# Calculated minimum direct gap and density of crystals that contain gallium

For 14 crystals that contain gallium, the minimum direct gap and density were calculated with PBE+D3(BJ) using VASP 6.6.1, and the results are given below.

<table>
<tr><th>crystal</th><th>minimum direct gap (eV)</th><th>density (g/cm³)</th></tr>
<tr><td>Ga3In5Te3Se5 (Cm)</td><td>0.16</td><td>5.47</td></tr>
<tr><td>GaInN2 (P-4m2)</td><td>0.27</td><td>6.52</td></tr>
<tr><td>Ga3InTeSe3 (P3m1)</td><td>0.35</td><td>5.30</td></tr>
<tr><td>GaTe (P-6m2)</td><td>0.44</td><td>5.49</td></tr>
<tr><td>Ga2In4Se5S (Cm)</td><td>0.47</td><td>5.24</td></tr>
<tr><td>GaIn5Se4S2 (Cm)</td><td>0.50</td><td>5.15</td></tr>
<tr><td>AlGa4In3Se8 (P3m1)</td><td>0.62</td><td>5.08</td></tr>
<tr><td>Ga5InSe6 (Cm)</td><td>0.65</td><td>5.14</td></tr>
<tr><td>AlGa2BAs4 (Pm)</td><td>0.69</td><td>4.88</td></tr>
<tr><td>Ga4As3P (P-43m)</td><td>0.74</td><td>5.00</td></tr>
<tr><td>Ga6In2Se5S3 (P3m1)</td><td>0.77</td><td>4.83</td></tr>
<tr><td>GaAlAs2 (P3m1)</td><td>0.77</td><td>4.48</td></tr>
<tr><td>GaInS2 (Pm)</td><td>1.05</td><td>4.36</td></tr>
<tr><td>GaAgBr4 (C2/m)</td><td>1.23</td><td>5.13</td></tr>
</table>

Crystals with a larger minimum direct gap tend to have a lower density. Against this tendency, the density of GaAgBr4 (5.13 g/cm³) is higher than that of AlGa2BAs4 (4.88 g/cm³), even though the minimum direct gap of GaAgBr4 (1.23 eV) is larger than that of AlGa2BAs4 (0.69 eV).